### Lattice parameter a, longitudinal speed of sound and transverse speed of sound calculated for crystals of space group I4/m

Using UPET, we computed the lattice parameter a, longitudinal speed of sound and transverse speed of sound of 11 crystals of space group I4/m at the PET-OMAD-S level. The results are listed in the table.

\begin{tabular}{lrrr}
\hline
crystal & a (Å) & longitudinal speed of sound (km/s) & transverse speed of sound (km/s) \\
\hline
Sc4AlN5 & 6.93 & 9.850 & 6.044 \\
YAl4N5 & 6.63 & 9.676 & 5.627 \\
ZrTi4N5 & 6.77 & 8.646 & 4.950 \\
Sc4InN5 & 7.12 & 8.419 & 5.034 \\
Y4HfN5 & 7.54 & 7.217 & 4.345 \\
Li4WO4 & 7.68 & 6.248 & 3.873 \\
Hf5CN4 & 7.15 & 5.911 & 3.461 \\
AgW4 & 7.10 & 4.544 & 2.143 \\
Sn4S5 & 8.79 & 4.008 & 2.039 \\
CdPb4Te5 & 10.02 & 2.886 & 1.547 \\
In2Te5 & 7.99 & 2.656 & 1.602 \\
\hline
\end{tabular}

The longitudinal speed of sound and the transverse speed of sound are positively correlated: where the longitudinal speed of sound is higher, the transverse speed of sound is usually higher too. This trend is not without exceptions. ZrTi4N5 has a higher longitudinal speed of sound than Sc4InN5 (8.646 km/s against 8.419 km/s), yet its transverse speed of sound is lower (4.950 km/s against 5.034 km/s). A mean transverse speed of sound of 4.910 km/s is found for the 6 crystals that contain nitrogen, and one of 2.241 km/s for all others.